Calculated maximum zone-centre phonon frequency without LO shift, volume per atom and lattice parameter c of crystals with the rutile structure

For 8 crystals with the rutile structure, the table gives the maximum zone-centre phonon frequency without LO shift, volume per atom and lattice parameter c, as calculated with SevenNet-0 in SevenNet 0.13.0.

```
crystal,"max. phonon at Γ, no LO shift (cm⁻¹)",volume per atom (Å³),c (Å)
SiO2,964,8.03,2.6945
GeO2,776,9.75,2.9089
TiO2,743,10.70,2.9701
SnO2,699,12.60,3.2420
IrO2,676,11.00,3.1853
MgF2,467,11.29,3.0863
NiF2,458,11.48,3.0887
MnF2,404,13.79,3.3517
```

- The maximum zone-centre phonon frequency without LO shift is highest for SiO2 (964 cm⁻¹) and lowest for MnF2 (404 cm⁻¹).
- In most cases, the crystal with the higher maximum zone-centre phonon frequency without LO shift has the smaller volume per atom.
- SnO2 and MgF2 go against this. SnO2 has the higher maximum zone-centre phonon frequency without LO shift (699 cm⁻¹ against 467 cm⁻¹), yet its volume per atom is larger: 12.60 Å³ against 11.29 Å³.